### Calculated minimum direct gap, ionisation energy and electron affinity of films with (110) faces

The table below lists the minimum direct gap, ionisation energy and electron affinity of 7 films with (110) faces, all calculated with RPBE in SIESTA 5.4.2. Before the calculations reported here, each structure was relaxed with PBE.

| crystal | crystal structure | film | minimum direct gap (eV) | ionisation energy (eV) | electron affinity (eV) |
|---|---|---|---|---|---|
| AlCuSe2(110) | I-42d | 6.0 Å | 0.93 | 5.347 | 4.5 |
| GeSn(110) | zinc blende | 8.8 Å, H-capped | 0.72 | 4.451 | 3.7 |
| GaInN2(110) | I-42d | 3.4 Å | 2.00 | 5.258 | 3.7 |
| ZrSiO4(110) | I4_1/amd | 7.1 Å | 4.17 | 7.543 | 3.5 |
| GaCuSe2(110) | I-42d | 4.0 Å | 2.05 | 5.477 | 3.5 |
| Si2N2O(110) | Cmc2_1 | 18.9 Å | 3.79 | 6.589 | 2.9 |
| LiCuO(110) | I4/mmm | 18.1 Å | 1.69 | 3.821 | 2.2 |

At the top end of the minimum direct gap values sits ZrSiO4(110) with 4.17 eV. At the bottom end is GeSn(110) with 0.72 eV. Broadly, where the ionisation energy is higher, the minimum direct gap is larger too. The trend does not hold for AlCuSe2(110) and GaInN2(110). Although the ionisation energy of AlCuSe2(110) is higher (5.347 eV versus 5.258 eV), its minimum direct gap (0.93 eV) is smaller than that of GaInN2(110) (2.00 eV). Splitting the table, we find a mean minimum direct gap of 3.22 eV for the 3 crystals that contain oxygen and of 1.43 eV for all others.